**Results for crystals that contain gallium: band gaps**

We calculated the band gaps of 14 crystals that contain gallium with HSE06, using the unnamed code, and collect the results here. The structures used here come from an earlier relaxation with PBE. The mean atomic mass is included for reference and follows from the formula, not from any calculation.

```
crystal     structure  mean atomic mass (u)  band gap (eV)
Sc4GaN5          C2/m                  32.0           1.50
Ga6SbAs3P2         Cm                  68.9           0.85
Ga2PbTe4        I-4m2                 122.4           0.00
Ga2SbAs         P-4m2                  84.0           0.39
Al3Ga2P5        I-4m2                  37.5           2.32
Sc3Ga2N5       I4/mmm                  34.4           1.56
Sc3GaIn2N6       C2/m                  43.2           1.35
AlGaCu2O4       P-3m1                  36.0           2.67
Ga2In3N5          R3m                  55.4           0.90
Ga2PN             R3m                  46.1           0.00
Ga3In2As5          C2                  81.3           0.59
Ba2GaPO6         Pmm2                  47.1           2.00
Ga6As            R-3m                  70.5           0.00
Li2GaSb       Heusler                  51.3           0.18
```

Averaged over the 4 crystals that contain arsenic, the band gap is 0.46 eV. For the rest of the table it is 1.25 eV. In general, crystals with a higher mean atomic mass have a smaller band gap, although the relation is only approximate. The trend does not hold for Ga6SbAs3P2 and Ga2PN. With 68.9 u against 46.1 u, Ga6SbAs3P2 has the higher mean atomic mass, and still its band gap, at 0.85 eV, is larger than that of Ga2PN, at 0.00 eV. A second exception is Al3Ga2P5 against Sc4GaN5: Al3Ga2P5 has the higher mean atomic mass (37.5 u against 32.0 u), yet its band gap of 2.32 eV is larger than the 1.50 eV of Sc4GaN5.